VASP was used with PBEsol to calculate the extinction coefficient at 589 nm and band gap of 11 crystals of space group I4/mmm. The table gives the results.

```
crystal     extinction coefficient at 589 nm  band gap (eV)
VCu8                                     3.9           0.00
MgSn2SeS2                                2.0           0.31
Ti3Bi4O12                                0.0           1.66
Ta2PbBi2O9                               0.0           1.92
CaTa2Bi2O9                               0.0           2.08
In                                       6.0           0.00
Ca2GeO4                                  0.0           3.22
La2CuO4                                  0.2           0.00
PdPb3O4                                  1.7           0.00
Ba2PdPbO4                                1.8           0.00
Sn3Te2Se                                 5.4           0.00
```

7 crystals in the table contain oxygen. Their mean extinction coefficient at 589 nm is 0.5. The others average 4.3. The band gap tends to fall as the extinction coefficient at 589 nm rises. It is mostly smaller where the extinction coefficient at 589 nm is higher. MgSn2SeS2 and La2CuO4 break the tendency. With 2.0, the extinction coefficient at 589 nm of MgSn2SeS2 is higher than the 0.2 of La2CuO4. Its band gap, 0.31 eV, is larger than the 0.00 eV of La2CuO4.